**Mean nearest-neighbour distance and density of states near the Fermi level for a set of films that contain gold**

This section reports the mean nearest-neighbour distance and density of states near the Fermi level of 8 films that contain gold. The values were computed at the r2SCAN level using GPAW.

| crystal | crystal structure | film | mean nearest-neighbour distance (Å) | DOS within 0.2 eV of the Fermi level (states/eV per atom) |
|---|---|---|---|---|
| AgAu2(0001) | CdI2 type | 21.1 Å | 2.904 | 0.27 |
| Ag5Au4(110) | I4/mmm | 12.2 Å | 2.886 | 0.28 |
| Ag3Au2(0001) | – | 12 Å, Ag at the surface | 2.879 | 0.28 |
| AgAu2Pd2(0001) | – | 12 Å, Pd at the surface | 2.843 | 0.52 |
| Cu2AgAu2(0001) | – | 12 Å, Cu at the surface | 2.704 | 0.30 |
| Li2AgAu2(0001) | – | 12 Å, Li at the surface | 2.664 | 0.35 |
| Ga2Au(111) | antifluorite | 14.0 Å | 2.629 | 0.38 |
| Al2Au(111) | antifluorite | 3.5 Å | 2.515 | 0.37 |

The mean nearest-neighbour distance ranges from 2.515 Å for Al2Au(111) to 2.904 Å for AgAu2(0001). In general, the mean nearest-neighbour distance falls as the density of states near the Fermi level rises, though not in every case. The tendency does not hold for AgAu2Pd2(0001) and Li2AgAu2(0001): AgAu2Pd2(0001) has the higher density of states near the Fermi level, 0.52 states/eV per atom against 0.35 states/eV per atom, but a larger mean nearest-neighbour distance, 2.843 Å against 2.664 Å.